The following table reports the effective hole mass, band gap, volume per atom and effective electron mass of 10 crystals of space group I-4m2 that contain germanium. All values were computed at the r2SCAN level with VASP.

```
crystal     hole mass (mₑ)  band gap (eV)  volume per atom (Å³)  electron mass (mₑ)
Th2SiGeO8             1.44           5.07                13.956                 0.7
YTaSiGeO8             2.61           3.90                11.488                 1.9
HfGeO4                3.40           3.59                12.212                 0.5
LuNbSiGeO8            4.54           3.34                11.302                 2.5
Ti2SiGeO8             1.95           3.09                10.115                 3.6
SiGeSn2O8             2.71           2.47                11.037                 0.2
HfGeSn2O8             1.69           1.17                12.270                 0.2
Y2GeTe4               0.44           0.68                32.539                 0.2
Si7Ge3                0.19           0.60                20.853                 0.3
Sc2GeS4               0.19           0.55                20.614                 0.5
```

The volume per atom is largest for Y2GeTe4 (32.539 Å³) and smallest for Ti2SiGeO8 (10.115 Å³). As a rule, though not without exceptions, crystals whose effective hole mass is larger have a smaller volume per atom. Not all crystals follow this pattern. The effective hole mass is larger for HfGeO4 (3.40 mₑ) than for Ti2SiGeO8 (1.95 mₑ), whereas the volume per atom of HfGeO4 (12.212 Å³) is larger than that of Ti2SiGeO8 (10.115 Å³).